This table holds maximum zone-centre phonon frequency without LO shift, shear modulus and bulk modulus for 8 crystals of space group P4/mmm. The calculations used PET-OMAD-S as implemented in UPET. The mean atomic mass was not computed. It is taken from each formula.

| crystal | mean atomic mass (u) | max. phonon at Γ, no LO shift (cm⁻¹) | shear modulus (GPa) | bulk modulus (GPa) |
|---|---|---|---|---|
| HfTiC2 | 62.59 | 646.4 | 160 | 248.0 |
| YInN2 | 57.94 | 467.2 | 102 | 162.1 |
| Ta3Al5 | 84.72 | 323.4 | 74 | 138.3 |
| CuAu | 130.26 | 198.1 | 41 | 154.6 |
| Ge2SeS | 64.07 | 117.2 | 35 | 65.0 |
| CaPbS2 | 77.85 | 183.3 | 31 | 56.5 |
| LiZnH2 | 18.58 | 1276.8 | 24 | 49.4 |
| TeSe | 103.29 | 136.6 | 18 | 64.7 |

Crystals with a higher bulk modulus mostly have a higher shear modulus as well. CuAu is an exception. Its bulk modulus is higher than that of Ta3Al5 (154.6 GPa against 138.3 GPa), but its shear modulus is lower (41 GPa against 74 GPa). HfTiC2 has the highest bulk modulus, at 248.0 GPa. LiZnH2 has the lowest bulk modulus, at 49.4 GPa.